**A table of density of states near the Fermi level and density for crystals of space group P3m1**

For this exercise we take 15 crystals of space group P3m1 and tabulate their density of states near the Fermi level and density, values that were calculated with PBEsol using VASP.

\begin{tabular}{lrr}
\hline
crystal & DOS within 0.2 eV of the Fermi level (states/eV per atom) & density (g/cm³) \\
\hline
Mn2Fe3Co & 1.3 & 9.334 \\
MnCoRu2 & 1.2 & 11.036 \\
NiCuPt & 1.2 & 13.993 \\
CoIr & 1.1 & 16.671 \\
InNi3CuAg & 0.5 & 9.825 \\
PdPtSbAs & 0.5 & 10.935 \\
CrWCN & 0.5 & 11.858 \\
Al4Ni3Cu2Ru & 0.5 & 6.316 \\
CdSiBi2 & 0.5 & 6.912 \\
Pd3Pt2Ge2Sn3 & 0.5 & 10.179 \\
Ga5GeSn2 & 0.4 & 5.771 \\
CuAgAu3Sn3 & 0.4 & 11.220 \\
Al3SbAsN & 0.2 & 4.071 \\
GaB2As2P & 0.1 & 4.836 \\
Al2GaPN2 & 0.1 & 3.713 \\
\hline
\end{tabular}

As a rule, though not without exceptions, a higher density goes together with a higher density of states near the Fermi level in this table. One exception is CrWCN compared with Mn2Fe3Co. Its density of 11.858 g/cm³ exceeds the 9.334 g/cm³ of Mn2Fe3Co, while its density of states near the Fermi level of 0.5 states/eV per atom is lower than the 1.3 states/eV per atom of Mn2Fe3Co.

The same kind of reversal occurs for CuAgAu3Sn3 relative to InNi3CuAg. Here CuAgAu3Sn3 is the crystal with the higher density, 11.220 g/cm³ as opposed to 9.825 g/cm³, while its density of states near the Fermi level turns out to be lower than that of InNi3CuAg (0.4 states/eV per atom against 0.5 states/eV per atom). The density ranges from 3.713 g/cm³ for Al2GaPN2 up to 16.671 g/cm³ for CoIr.